Calculated values of minimum direct gap, mean nearest-neighbour distance, electron affinity and surface energy for 11 films that contain selenium follow. Method: PBEsol. Program: GPAW 26.7.0.

| crystal | crystal structure | film | minimum direct gap (eV) | mean nearest-neighbour distance (Å) | electron affinity (eV) | surface energy (J/m²) |
|---|---|---|---|---|---|---|
| AlGaSe3(010) | Cm | 3.8 Å | 0.9 | 2.362 | 4.26 | 0.344 |
| SnSeS(110) | I4_1md | 10.6 Å | 0.5 | 2.569 | 5.28 | 0.343 |
| GeSnSeS(110) | Pmc2_1 | 8.8 Å | 1.0 | 2.486 | 4.00 | 0.316 |
| Te2Se(100) | C2 | 10.8 Å | 0.6 | 2.646 | 4.16 | 0.223 |
| ZnSe(10-10) | wurtzite | 13.8 Å | 1.6 | 2.402 | 4.06 | 0.373 |
| Cd3Te2Se(010) | Imm2 | 6.7 Å | 1.5 | 2.671 | 3.91 | 0.302 |
| Pb3Se2S(11-20) | P-3m1 | 4.3 Å | 1.7 | 2.751 | 3.24 | 0.267 |
| CdSe(11-20) | wurtzite | 4.3 Å | 2.1 | 2.555 | 3.74 | 0.280 |
| Ge4TeSeS2(010) | Cm | 9.9 Å | 0.7 | 2.481 | 4.15 | 0.354 |
| Pb2TeSe(11-20) | R-3m | 4.4 Å | 1.3 | 2.866 | 3.52 | 0.265 |
| CdPbSe2(100) | Pmn2_1 | 4.0 Å | 1.0 | 2.726 | 4.16 | 0.241 |

For SnSeS(110) the electron affinity is 5.28 eV, the largest electron affinity listed. For Pb3Se2S(11-20) it is 3.24 eV, the smallest electron affinity listed. In most cases, the electron affinity is smaller where the minimum direct gap is larger.

Compare ZnSe(10-10) and Pb2TeSe(11-20): minimum direct gap 1.6 eV against 1.3 eV, electron affinity 4.06 eV against 3.52 eV. Despite the larger minimum direct gap, ZnSe(10-10) has the larger electron affinity. Averaged over the 3 crystals that contain lead, the electron affinity is 3.64 eV. Averaged over the others, it is 4.20 eV.